The following table holds 7 films that contain cobalt together with their surface energy and mean nearest-neighbour distance, all calculated by me with EAM in LAMMPS.

| crystal | crystal structure | film | surface energy (J/m²) | mean nearest-neighbour distance (Å) |
|---|---|---|---|---|
| FeCoNi(001) | P2/m | 6.1 Å | 1.58 | 2.4931 |
| Fe2CoNi(110) | Pmmm | 6.2 Å | 1.59 | 2.4846 |
| CoCu3(110) | Pmmm | 8.1 Å | 1.60 | 2.5018 |
| FeCo(010) | Cmmm | 16.1 Å | 1.77 | 2.4398 |
| CoNiCu(010) | Imm2 | 3.6 Å | 1.86 | 2.4889 |
| Co2Cu(110) | I4/mmm | 5.4 Å | 1.90 | 2.4869 |
| Ta2Co(101) | I4/mcm | 3.8 Å | 2.29 | 2.6047 |

The mean nearest-neighbour distance is largest for Ta2Co(101), with 2.6047 Å, and smallest for FeCo(010), with 2.4398 Å. The surface energy and the mean nearest-neighbour distance do not appear to be related in any clear way here.